For 9 crystals of space group I-42m that contain phosphorus I computed the lattice parameter c and volume per atom with PET-MAD-S 1.6+D3(BJ) in UPET 0.3.1. The table gives the results. The mean atomic mass is taken from the formula and is not an output of the calculations.

```
crystal     c (Å)  mean atomic mass (u)  volume per atom (Å³)
Li2AgPSe4  10.603                    59                  22.5
AgAu2PSe4  10.877                   106                  24.1
K3PS4      11.895                    35                  32.8
Ga4Bi2SbP  12.113                   106                  27.4
Ag3PS4     10.735                    60                  21.3
Cu2AgPSe4  10.295                    73                  21.3
NiSi3P4    10.286                    33                  17.0
Li3PS4     10.084                    23                  18.9
Na3PS4     10.705                    29                  24.9
```

Crystals with a larger volume per atom mostly have a larger lattice parameter c as well. Compared with Ag3PS4, Li2AgPSe4 has a larger volume per atom (22.5 Å³ against 21.3 Å³) and still a lattice parameter c that is smaller (10.603 Å against 10.735 Å). Of all entries, K3PS4 shows the largest volume per atom, at 32.8 Å³, while the smallest volume per atom belongs to NiSi3P4, at 17.0 Å³.